Single layers that contain tellurium, with density of states near the Fermi level, net spin moment per atom and mean nearest-neighbour distance

This table holds calculated density of states near the Fermi level, net spin moment per atom and mean nearest-neighbour distance for 12 single layers that contain tellurium. The method is PBEsol, and the program is VASP.

```
crystal    DOS within 0.2 eV of the Fermi level (states/eV per atom)  net moment per atom (μB)  mean nearest-neighbour distance (Å)
TaCrTe4                                                         0.36                      0.43                               2.6856
Cr2PTe2                                                         0.41                      0.70                               2.4578
CoBi2Te4                                                        0.42                      0.14                               2.8467
CoBiSbTe4                                                       0.45                      0.15                               2.8254
VAlTe2Se2                                                       0.45                      0.11                               2.5429
HfVTe4                                                          0.53                      0.24                               2.7460
VPtTe2Se2                                                       0.54                      0.14                               2.5128
NbVTe4                                                          0.59                      0.28                               2.7158
MnFeTe2                                                         0.62                      0.95                               2.5452
V2Te3S                                                          0.67                      0.24                               2.4911
MnTe                                                            0.68                      0.72                               2.5317
NiTe                                                            1.01                      0.09                               2.5093
```

Knowing the mean nearest-neighbour distance of a crystal in this table tells us little about its net spin moment per atom. VAlTe2Se2 (mean nearest-neighbour distance 2.5429 Å) and MnTe (mean nearest-neighbour distance 2.5317 Å) are nearly level in mean nearest-neighbour distance. In net spin moment per atom they differ clearly, 0.11 μB against 0.72 μB.